The table below lists the elastic constant C33, elastic constant C11 and volume per atom of 15 crystals of space group P3m1, calculated with PET-OMat-S in UPET.

\begin{tabular}{lrrr}
\hline
crystal & C33 (GPa) & C11 (GPa) & volume per atom (Å³) \\
\hline
Cs3SbAsBr9 & 16.4 & 14.6 & 39.5 \\
MgHg5Te3Se3 & 59.9 & 55.5 & 33.2 \\
HgPbS2 & 46.0 & 49.0 & 31.4 \\
Cd2HgS3 & 86.1 & 81.4 & 26.4 \\
AlTlAsP & 114.1 & 91.0 & 25.8 \\
HfPbSbN & 86.7 & 113.7 & 24.1 \\
Zn4Cd4SeS7 & 109.5 & 84.9 & 23.6 \\
Ta2CoCuSn2 & 140.8 & 220.2 & 17.1 \\
TiCuAg2 & 169.0 & 130.5 & 16.2 \\
Ag2RhIr & 237.6 & 292.2 & 15.8 \\
CoNiPCl & 200.2 & 67.8 & 15.6 \\
Hf5Ti3C4 & 215.1 & 288.3 & 14.9 \\
Si4GeSnC4 & 315.1 & 242.7 & 13.4 \\
YScGaN3 & 343.4 & 311.5 & 12.0 \\
Si4GeC5 & 503.4 & 460.4 & 10.8 \\
\hline
\end{tabular}

Of all entries, Cs3SbAsBr9 has the largest volume per atom (39.5 Å³), while Si4GeC5 has the smallest (10.8 Å³). As a rule, the volume per atom tends to be smaller where the elastic constant C33 is higher. Compare MgHg5Te3Se3 and HgPbS2: MgHg5Te3Se3 has a higher elastic constant C33, 59.9 GPa against 46.0 GPa, and still its volume per atom of 33.2 Å³ is larger than the 31.4 Å³ of HgPbS2. For the 3 entries that contain mercury, the volume per atom averages 30.3 Å³. The remaining entries average 19.1 Å³.